**Electron affinity, ionisation energy and minimum direct gap of films that contain sodium**

Here we collect the electron affinity, ionisation energy and minimum direct gap of 17 films that contain sodium. Every value was calculated with HSE06@PBE, using GPAW 26.7.0. All calculations start from crystal structures relaxed with r2SCAN.

| crystal | crystal structure | film | electron affinity (eV) | ionisation energy (eV) | minimum direct gap (eV) |
|---|---|---|---|---|---|
| NaS(11-20) | P6_3/mmc | 11.2 Å | 2.50 | 4.8 | 2.33 |
| NaLaTe2(10-10) | R-3m | 6.6 Å | 2.49 | 4.7 | 2.41 |
| NaSbO3(100) | Pnma | 11.0 Å | 5.06 | 7.6 | 2.53 |
| Na3BiO4(010) | P2/c | 13.4 Å | 3.55 | 6.1 | 2.55 |
| NaBiS2(11-20) | R-3m | 8.1 Å | 2.69 | 5.2 | 2.69 |
| BaNa2S2(11-20) | P-3m1 | 6.8 Å | 1.97 | 4.9 | 3.03 |
| Na4SeS(101) | P4/mmm | 15.3 Å | 1.56 | 4.7 | 3.11 |
| NaLaO2(11-20) | R-3m | 5.4 Å | 1.33 | 4.4 | 3.11 |
| NaLuSeS(110) | I4_1md | 11.9 Å | 2.36 | 5.6 | 3.20 |
| Na3SbS4(001) | I-43m | 7.1 Å | 3.85 | 7.2 | 3.32 |
| NaYS2(11-20) | R-3m | 4.0 Å | 2.15 | 6.3 | 4.16 |
| Na3PN2O6(010) | Imm2 | 10.5 Å | 2.30 | 6.5 | 4.22 |
| NaHO(010) | P2_1/m | 11.8 Å | 1.31 | 5.6 | 4.33 |
| Na2TeO3(100) | Pma2 | 21.2 Å | 1.20 | 4.9 | 4.45 |
| Na5LiC6(010) | Imm2 | 12.1 Å | 0.96 | 5.6 | 4.66 |
| NaH(001) | rock salt | 7.2 Å | 0.81 | 4.9 | 5.23 |
| NaCNO(11-20) | R3m | 3.5 Å | 1.41 | 7.6 | 6.32 |

The minimum direct gap and the electron affinity mostly pull in opposite directions here: a larger minimum direct gap usually comes with a smaller electron affinity. Not all crystals follow this pattern. The minimum direct gap is larger for Na3PN2O6(010) (4.22 eV) than for NaLaO2(11-20) (3.11 eV), whereas the electron affinity of Na3PN2O6(010) (2.30 eV) is larger than that of NaLaO2(11-20) (1.33 eV). No crystal here goes above the minimum direct gap of NaCNO(11-20), which is 6.32 eV, or below that of NaS(11-20), which is 2.33 eV.